### Bulk modulus, minimum optical phonon frequency and Young's modulus for crystals of space group P-6m2

This table holds bulk modulus, minimum optical phonon frequency and Young's modulus of 10 crystals of space group P-6m2, all worked out by calculation in UPET 0.3.1 with PET-OMat-S.

```json
[
  {"crystal": "Mg2SbBr", "bulk modulus (GPa)": 33.14, "min. optical phonon at Γ (cm⁻¹)": 25, "Young's modulus (GPa)": 21.70},
  {"crystal": "Cr3Fe3Pb2", "bulk modulus (GPa)": 100.52, "min. optical phonon at Γ (cm⁻¹)": 74, "Young's modulus (GPa)": 133.21},
  {"crystal": "In2Ni3Pd", "bulk modulus (GPa)": 117.32, "min. optical phonon at Γ (cm⁻¹)": 35, "Young's modulus (GPa)": 117.15},
  {"crystal": "TaMn6Al3As3", "bulk modulus (GPa)": 127.18, "min. optical phonon at Γ (cm⁻¹)": 78, "Young's modulus (GPa)": 223.25},
  {"crystal": "Mn6SnBi", "bulk modulus (GPa)": 136.80, "min. optical phonon at Γ (cm⁻¹)": 104, "Young's modulus (GPa)": 199.97},
  {"crystal": "MgCo6Si3Ge3", "bulk modulus (GPa)": 165.35, "min. optical phonon at Γ (cm⁻¹)": -104, "Young's modulus (GPa)": 226.52},
  {"crystal": "TaNb4N5", "bulk modulus (GPa)": 322.78, "min. optical phonon at Γ (cm⁻¹)": 95, "Young's modulus (GPa)": 527.58},
  {"crystal": "NbW2CN2", "bulk modulus (GPa)": 345.45, "min. optical phonon at Γ (cm⁻¹)": 138, "Young's modulus (GPa)": 550.07},
  {"crystal": "TaCr5N6", "bulk modulus (GPa)": 349.40, "min. optical phonon at Γ (cm⁻¹)": 73, "Young's modulus (GPa)": 458.86},
  {"crystal": "Cr4MoN5", "bulk modulus (GPa)": 353.34, "min. optical phonon at Γ (cm⁻¹)": 91, "Young's modulus (GPa)": 441.05}
]
```

The lowest Young's modulus is that of Mg2SbBr, 21.70 GPa. The highest is that of NbW2CN2, 550.07 GPa. A higher Young's modulus tends to go with a higher bulk modulus, though not in every case. TaNb4N5 goes against this. Its Young's modulus is higher than that of Cr4MoN5 (527.58 GPa against 441.05 GPa), yet its bulk modulus is lower (322.78 GPa against 353.34 GPa). Frequencies below zero in the table are imaginary. They show that this form of the structure is not stable. A calculated crystal is not necessarily one that can be made, and some of those here exist only on paper.